# Layer spacing, work function and mean nearest-neighbour distance for a set of sheets that contain tin

For 18 sheets that contain tin, the layer spacing, work function and mean nearest-neighbour distance were calculated with PBE+D3(BJ) using GPAW 26.7.0 and are given below.

```
crystal	form	layer spacing (Å)	work function (eV)	mean nearest-neighbour distance (Å)
SnTe2	turned 180°, Te over Sn	6.07	4.935	2.965
MoSnSe3S	2 layers	6.01	5.344	2.525
SnTeS	2 layers	6.39	5.441	2.736
TaSnS4	2 layers	5.67	5.567	2.485
VSn2S6	2 layers	5.63	5.913	2.452
TiSnSe4	3 layers	5.99	5.704	2.592
MoSnS4	2 layers	5.71	5.911	2.444
TaSnSe4	2 layers	5.95	5.343	2.608
NbSnS4	2 layers	5.63	5.693	2.475
VSnS4	2 layers	5.51	5.983	2.397
VSn2Se3S3	2 layers	5.75	5.504	2.513
HfSnSe4	2 layers	6.13	5.797	2.687
VSnSe4	2 layers	5.83	5.387	2.531
Ti3SnS8	2 layers	5.65	6.116	2.437
NbSnSeS3	2 layers	5.75	5.519	2.497
TiSnSe2S2	2 layers	5.90	5.897	2.504
NbSnSe2S2	2 layers	5.78	5.523	2.526
TaSnSe2S2	2 layers	5.84	5.428	2.551
```

A general tendency is observed for the mean nearest-neighbour distance to fall as the work function rises. One departure is seen for HfSnSe4, whose work function of 5.797 eV is larger than the 5.344 eV of MoSnSe3S, while its mean nearest-neighbour distance of 2.687 Å is larger than the 2.525 Å of MoSnSe3S.

A similar exception is presented by TiSnSe4 in comparison with VSn2Se3S3. Although a larger work function is computed for TiSnSe4 (5.704 eV, against 5.504 eV for VSn2Se3S3), a mean nearest-neighbour distance of 2.592 Å is obtained, which is larger than the value of 2.513 Å for VSn2Se3S3. Values of work function extend from 4.935 eV, calculated for SnTe2, up to 6.116 eV, calculated for Ti3SnS8. The 3 crystals that contain titanium have a mean work function of 5.906 eV, against 5.553 eV for the remaining ones.